## Summary of calculated surface energy and mean nearest-neighbour distance in films with (010) faces that contain oxygen

Here we summarize MACE-MPA-0 calculations in MACE 0.3.16 of the surface energy and mean nearest-neighbour distance for 16 films with (010) faces that contain oxygen.

```
crystal,crystal structure,film,surface energy (J/m²),mean nearest-neighbour distance (Å)
PbCO3(010),Pnma,10.5 Å,0.316,1.539
BaAu2PbO4(010),C2/m,5.7 Å,0.381,2.095
La4S5O(010),Cm,8.6 Å,0.597,2.599
ThTi2O6(010),C2/m,3.8 Å,0.621,1.870
ZrHfO4(010),Cmmm,6.9 Å,0.636,2.021
TiVO4(010),Pc,4.6 Å,0.702,1.821
MgZn2CdO4(010),Cm,6.7 Å,0.843,1.967
NbAlO4(010),Pbcn,11.3 Å,0.868,1.850
MgZn4CdO6(010),Cm,5.0 Å,0.892,1.940
GeSnO4(010),P2_1/c,4.7 Å,0.911,1.886
Sr2PdO3(010),Immm,7.9 Å,0.933,2.207
TiIrO4(010),P2_1/c,7.3 Å,1.174,1.897
HfTiO4(010),Pc,14.8 Å,1.235,1.907
ZrO2(010),Pca2_1,15.3 Å,1.415,2.105
HfSnO4(010),P2_1/m,5.2 Å,1.512,2.028
CaO2(010),C2/c,5.3 Å,1.562,1.783
```

Of all the crystals listed, La4S5O(010) has the largest mean nearest-neighbour distance (2.599 Å) and PbCO3(010) the smallest (1.539 Å). The surface energy and the mean nearest-neighbour distance do not show any clear connection across these crystals.